### Work function, band gap and mean nearest-neighbour distance for a set of films with (100) faces that contain oxygen

I ran r2SCAN+rVV10 calculations in the unnamed plane-wave code for 10 films with (100) faces that contain oxygen. The table gives the resulting work function, band gap and mean nearest-neighbour distance for each of them.

| crystal | crystal structure | film | work function (eV) | band gap (eV) | mean nearest-neighbour distance (Å) |
|---|---|---|---|---|---|
| IrO2(100) | rutile | 6.8 Å | 6.4 | 0.00 | 1.9412 |
| NiAsO4(100) | I4_1md | 9.3 Å | 7.5 | 0.00 | 1.8037 |
| Sr2Ca2BiSbO(100) | I4mm | 7.1 Å | 3.4 | 0.00 | 2.7343 |
| Ba2CuO3(100) | Immm | 9.4 Å | 2.8 | 0.00 | 2.1319 |
| RuWO4(100) | – | 10 Å, O at the surface | 5.7 | 0.00 | 1.9152 |
| Ru3W3S2O10(100) | – | 10 Å, S at the surface | 5.0 | 0.00 | 1.9690 |
| BaSrCa2Sb2O(100) | I4mm | 12.0 Å | 3.1 | 0.00 | 2.7592 |
| Ca4As2O(100) | I4/mmm | 6.7 Å | 3.3 | 0.00 | 2.5545 |
| Ru3W3Se2O10(100) | – | 10 Å, Se at the surface | 4.7 | 0.00 | 1.9856 |
| Ca4P2O(100) | I4/mmm | 6.8 Å | 3.2 | 0.00 | 2.5054 |

In most cases, the crystals whose work function is larger are those whose mean nearest-neighbour distance is smaller. Not every pair fits. The mean nearest-neighbour distance of Sr2Ca2BiSbO(100) is larger than that of Ba2CuO3(100) (2.7343 Å against 2.1319 Å), although the work function of Sr2Ca2BiSbO(100) is larger (3.4 eV against 2.8 eV). No crystal in the table has a mean nearest-neighbour distance above that of BaSrCa2Sb2O(100) (2.7592 Å) or below that of NiAsO4(100) (1.8037 Å).